# How crystals that contain niobium compare in Fermi velocity, density of states near the Fermi level and volume per atom

None of the numbers below were measured. The Fermi velocity, density of states near the Fermi level and volume per atom of these 11 crystals that contain niobium were calculated with r2SCAN+SOC in the unnamed code.

| crystal | mean Fermi velocity (×10⁵ m/s) | DOS within 0.2 eV of the Fermi level (states/eV per atom) | volume per atom (Å³) |
|---|---|---|---|
| ZrNbC2 (R-3m) | 6.571 | 0.31 | 12.1 |
| NbMo (R-3m) | 5.997 | 0.85 | 17.2 |
| NbRh3 (Cu3Au type) | 5.453 | 0.53 | 14.5 |
| NbS (NiAs type) | 5.336 | 0.66 | 15.6 |
| Nb2W (I4/mmm) | 5.273 | 0.94 | 17.2 |
| NbN (NiAs type) | 4.532 | 0.18 | 10.7 |
| NbRu (Cmmm) | 4.260 | 0.97 | 15.8 |
| Nb2AlC (R-3m) | 4.173 | 0.56 | 14.8 |
| Nb2V (I4/mmm) | 3.956 | 1.55 | 16.5 |
| Hf2NbN (Cmmm) | 3.869 | 0.46 | 16.4 |
| TiNbN2 (Pmm2) | 2.865 | 0.59 | 10.3 |

Although the volume per atom of Nb2V (16.5 Å³) is close to that of Hf2NbN (16.4 Å³), the two differ clearly in density of states near the Fermi level: 1.55 states/eV per atom for Nb2V, 0.46 states/eV per atom for Hf2NbN. Crystals with a larger volume per atom tend to have a higher density of states near the Fermi level as well, though not in every case. Hf2NbN and TiNbN2 go against this trend. Hf2NbN has the larger volume per atom (16.4 Å³ against 10.3 Å³), yet its density of states near the Fermi level is lower, at 0.46 states/eV per atom against 0.59 states/eV per atom. The 3 crystals that contain nitrogen have a mean volume per atom of 12.5 Å³, compared with 15.5 Å³ for the rest.